Mean nearest-neighbour distance, minimum optical phonon frequency, shear modulus and Debye temperature across a set of crystals that contain gold

For 14 crystals that contain gold I calculated the mean nearest-neighbour distance, minimum optical phonon frequency, shear modulus and Debye temperature with PET-MAD-S 1.6, using UPET. The results are in the table.

| crystal | structure | mean nearest-neighbour distance (Å) | min. optical phonon at Γ (cm⁻¹) | shear modulus (GPa) | elastic Debye temperature (K) |
|---|---|---|---|---|---|
| ScGaAu | P6_3mc | 2.6791 | 72.54 | 40.39 | 261.8 |
| AuRu | WC type | 2.7857 | 85.41 | 38.50 | 210.1 |
| AuPd | P4/mmm | 2.8215 | 129.42 | 37.92 | 207.4 |
| LuYAuOs | F-43m | 2.9895 | 88.36 | 36.85 | 204.5 |
| Ag2AuPd | Pmm2 | 2.8320 | 60.90 | 34.44 | 214.7 |
| Au3Pt | Cu3Au type | 2.8944 | 88.05 | 32.47 | 170.5 |
| CuAuSnSb | P3m1 | 2.6957 | 70.56 | 28.96 | 207.5 |
| CuAu2Sn3 | P6_3/mmc | 2.6991 | 27.52 | 24.07 | 182.8 |
| CdAg2Au | P-3m1 | 2.9191 | 44.75 | 23.18 | 177.7 |
| Ca2AuC | Cmcm | 2.6578 | 53.59 | 21.24 | 233.0 |
| InAu5 | R32 | 2.9429 | 39.14 | 18.66 | 135.9 |
| CuAu2Sn | P4mm | 2.6756 | 41.42 | 15.55 | 139.4 |
| AuPdSnBi | P3m1 | 2.7760 | 53.47 | 13.92 | 131.3 |
| InAuSb2 | P3m1 | 2.7065 | 30.99 | 6.69 | 102.7 |

There was a general tendency for a higher shear modulus to go with a higher minimum optical phonon frequency. One exception was CuAu2Sn3: its shear modulus was higher than that of AuPdSnBi (24.07 GPa against 13.92 GPa), yet its minimum optical phonon frequency was lower (27.52 cm⁻¹ against 53.47 cm⁻¹).

A close pair in shear modulus was AuRu and AuPd, at 38.50 GPa and 37.92 GPa. Their minimum optical phonon frequency was not close at all: 85.41 cm⁻¹ and 129.42 cm⁻¹. The minimum optical phonon frequency ranged from 27.52 cm⁻¹ for CuAu2Sn3 up to 129.42 cm⁻¹ for AuPd.

These results said nothing about whether each crystal can actually be made. Some of them exist only on paper.